### Crystals that contain fluorine: calculated maximum atomic spin moment and band gap

Listed below are 13 crystals that contain fluorine together with their maximum atomic spin moment and band gap. These values were obtained from calculations with r2SCAN performed in the unnamed plane-wave code. The calculations used structures that had previously been relaxed with PBE. The mean atomic mass given in the table was not a result of the calculations but followed directly from the chemical formula.

```json
[
  {"crystal": "Na2MnFeF6 (C2/m)", "mean atomic mass (u)": 27.08, "max. spin moment of an atom (μB)": 4.27, "band gap (eV)": 1.14},
  {"crystal": "K2MgMnF6 (C2/m)", "mean atomic mass (u)": 27.14, "max. spin moment of an atom (μB)": 4.26, "band gap (eV)": 3.53},
  {"crystal": "K2CuF4 (C2/m)", "mean atomic mass (u)": 31.10, "max. spin moment of an atom (μB)": 0.76, "band gap (eV)": 1.20},
  {"crystal": "MnGa2FeF10 (C2/m)", "mean atomic mass (u)": 31.44, "max. spin moment of an atom (μB)": 4.13, "band gap (eV)": 1.38},
  {"crystal": "CoNiF4 (Cmmm)", "mean atomic mass (u)": 32.27, "max. spin moment of an atom (μB)": 2.61, "band gap (eV)": 1.75},
  {"crystal": "NiCuRh2F12 (P-1)", "mean atomic mass (u)": 34.75, "max. spin moment of an atom (μB)": 1.80, "band gap (eV)": 0.00},
  {"crystal": "K4CrPtF12 (R-3m)", "mean atomic mass (u)": 35.08, "max. spin moment of an atom (μB)": 1.68, "band gap (eV)": 0.00},
  {"crystal": "K4PtMoF12 (R-3m)", "mean atomic mass (u)": 37.52, "max. spin moment of an atom (μB)": 1.09, "band gap (eV)": 0.60},
  {"crystal": "CsLiCoF4 (P4/mmm)", "mean atomic mass (u)": 39.25, "max. spin moment of an atom (μB)": 2.58, "band gap (eV)": 0.00},
  {"crystal": "Cs2ZnMoF6 (Fm-3m)", "mean atomic mass (u)": 54.11, "max. spin moment of an atom (μB)": 1.12, "band gap (eV)": 0.00},
  {"crystal": "Cs3CoF6 (Fm-3m)", "mean atomic mass (u)": 57.17, "max. spin moment of an atom (μB)": 3.12, "band gap (eV)": 0.00},
  {"crystal": "Cs4PtRuF12 (P-3m1)", "mean atomic mass (u)": 58.65, "max. spin moment of an atom (μB)": 1.20, "band gap (eV)": 0.00},
  {"crystal": "Cs4PtIrF12 (P-3m1)", "mean atomic mass (u)": 63.72, "max. spin moment of an atom (μB)": 0.53, "band gap (eV)": 0.62}
]
```

On the whole, the band gap decreased as the mean atomic mass increased, so that crystals with a higher mean atomic mass mostly had a smaller band gap. A comparison of Cs4PtIrF12 and NiCuRh2F12 gave a contrary result: Cs4PtIrF12 had a higher mean atomic mass (63.72 u, against 34.75 u for NiCuRh2F12), but its band gap was larger (0.62 eV, against 0.00 eV).